## Maximum zone-centre phonon frequency without LO shift, density and volume per atom across crystals of space group F222

This page collects the calculated maximum zone-centre phonon frequency without LO shift, density and volume per atom of 10 crystals of space group F222, obtained with MACE-MPA-0 in MACE.

```
crystal      max. phonon at Γ, no LO shift (cm⁻¹)  density (g/cm³)  volume per atom (Å³)
VMoSi4                                        425             5.51                13.026
TiVSi4                                        411             4.42                13.220
ScVSi4                                        409             4.05                14.237
TiWSi4                                        391             6.96                13.676
ZrWSi4                                        375             7.18                14.927
HfWSi4                                        343             8.89                14.769
Zn2CuAuSi2                                    340             7.89                15.704
Si3GeSn2                                      294             5.38                20.280
ScTaGe4                                       283             8.47                16.866
GaIn3Te2Se2                                   209             5.63                30.519
```

Of all entries, VMoSi4 has the highest maximum zone-centre phonon frequency without LO shift (425 cm⁻¹) and GaIn3Te2Se2 the lowest maximum zone-centre phonon frequency without LO shift (209 cm⁻¹). A higher maximum zone-centre phonon frequency without LO shift tends to go with a smaller volume per atom. Not all crystals follow this. ScVSi4 has a higher maximum zone-centre phonon frequency without LO shift than TiWSi4 (409 cm⁻¹ against 391 cm⁻¹) but a larger volume per atom (14.237 Å³ against 13.676 Å³). Of the crystals, 3 contain vanadium. Their mean maximum zone-centre phonon frequency without LO shift is 415 cm⁻¹, against 319 cm⁻¹ for the others.